The table lists the distance to the site's neighbours and maximum gap near the Fermi level of 14 point defects in crystals that contain cadmium, calculated with PBEsol in GPAW 26.7.0.

```
crystal      crystal structure                      defect  mean distance to neighbours (Å)  max. gap near the Fermi level (eV)
Cd2HgF6                  P-3m1  In-doped, cell of 36 atoms                            2.216                               1.735
MgZnCdS3                  P3m1  Se-doped, cell of 24 atoms                            2.667                               0.538
MgCd4Te2Se3                 Cm  Li-doped, cell of 30 atoms                            2.583                               0.858
CdPbSe2                 P6_3mc  Bi-doped, cell of 32 atoms                            2.775                               0.731
ZnCd2SeS2                 Imm2  Br-doped, cell of 30 atoms                            2.777                               1.018
CdSnF6                     R-3  Ga-doped, cell of 32 atoms                            1.970                               3.332
Ga2CdSe4                   I-4  Zn-doped, cell of 35 atoms                            2.448                               1.306
Ga2CdS4                    I-4  Al-doped, cell of 35 atoms                            2.301                               2.057
CsCdF3        cubic perovskite  Al-doped, cell of 35 atoms                            1.859                               3.157
Cd2TeS                    P3m1                    12.5% Al                            2.551                               0.354
Cd2TeSe                    R3m  As-doped, cell of 28 atoms                            2.568                               0.284
Cd4TeSeS2                I-42m   I-doped, cell of 32 atoms                            2.978                               0.520
Zn2CdS3                   P3m1  In-doped, cell of 36 atoms                            2.538                               1.049
Zn3Cd3SeS5                  Cm  Al-doped, cell of 24 atoms                            2.368                               0.987
```

In most pairs of crystals, the one with the larger maximum gap near the Fermi level has the smaller distance to the site's neighbours. Compare Br-doped ZnCd2SeS2 with Cd2TeS with 12.5% Al: Br-doped ZnCd2SeS2 has the larger maximum gap near the Fermi level (1.018 eV versus 0.354 eV) but the larger distance to the site's neighbours (2.777 Å versus 2.551 Å). Al-doped CsCdF3 shows the smallest distance to the site's neighbours, 1.859 Å, and I-doped Cd4TeSeS2 the largest, 2.978 Å. Crystals that contain fluorine (3 of them) reach a mean distance to the site's neighbours of 2.015 Å, against 2.596 Å for the rest.